# Crystals of space group R3m that contain phosphorus, lattice parameter a and formation energy

Here are calculated lattice parameter a and formation energy for 9 crystals of space group R3m that contain phosphorus. The calculations were done with PET-MAD-S 1.6+D3(BJ) in UPET. The mean atomic mass column comes from the chemical formula alone.

```
crystal     a (Å)  mean atomic mass (u)  formation energy (eV/atom)
In5Sb2P3     4.31                  91.1                       -0.25
In2AsP       4.22                  83.9                       -0.36
AlIn4Sb2P3   4.27                  82.3                       -0.28
AlIn4P5      4.09                  64.1                       -0.41
Ga2AsP       3.91                  61.3                       -0.47
AlGa3TlP5    3.91                  59.5                       -0.39
Al2SbP       4.09                  51.7                       -0.37
AlInP2       4.00                  50.9                       -0.51
Al7GaP8      3.85                  31.6                       -0.69
```

I see a general tendency for a higher formation energy to go with a larger lattice parameter a. One case against the trend: for AlGa3TlP5 the formation energy is -0.39 eV/atom and the lattice parameter a is 3.91 Å, for AlInP2 the formation energy is -0.51 eV/atom and the lattice parameter a is 4.00 Å. The higher formation energy here comes with the smaller lattice parameter a. Lattice parameter a ranges from 3.85 Å for Al7GaP8 up to 4.31 Å for In5Sb2P3.